Results for sheets that contain tin: layer spacing, mean nearest-neighbour distance and minimum direct gap

This section reports layer spacing, mean nearest-neighbour distance and minimum direct gap of 10 sheets that contain tin, computed with rVV10 in the unnamed code.

```
crystal                       form  layer spacing (Å)  mean nearest-neighbour distance (Å)  minimum direct gap (eV)
SnSb2Te4                  2 layers             14.048                                 3.11                    0.360
GeSnSe2                   2 layers              5.752                                 2.66                    0.946
Nb2Sn3S10                 2 layers              5.780                                 2.50                    0.492
GeSnSeS                   2 layers              5.508                                 2.58                    1.090
SnBiSbTe4  turned 180°, Te over Te             15.178                                 3.13                    0.697
PtSnSe4                   4 layers              5.619                                 2.61                    0.699
SnTe                      3 layers              6.385                                 2.99                    0.560
ZrSnS4                    2 layers              5.856                                 2.59                    0.768
SnS                       3 layers              5.757                                 2.66                    1.398
GeSnS2                    3 layers              5.555                                 2.53                    1.076
```

The layer spacing and the minimum direct gap broadly move in opposite directions: a larger layer spacing usually comes with a smaller minimum direct gap. A counterexample is SnBiSbTe4 against Nb2Sn3S10: its layer spacing is larger (15.178 Å against 5.780 Å), but its minimum direct gap of 0.697 eV is larger than the 0.492 eV of Nb2Sn3S10. SnBiSbTe4 has the largest layer spacing in this set (15.178 Å). The smallest value is that of GeSnSeS (5.508 Å). GeSnSe2 (layer spacing 5.752 Å) and SnS (layer spacing 5.757 Å) are nearly matched in layer spacing. Their minimum direct gaps, 0.946 eV and 1.398 eV, are not. Averaged over the 3 crystals that contain tellurium, the layer spacing is 11.870 Å, against 5.690 Å for the remaining crystals.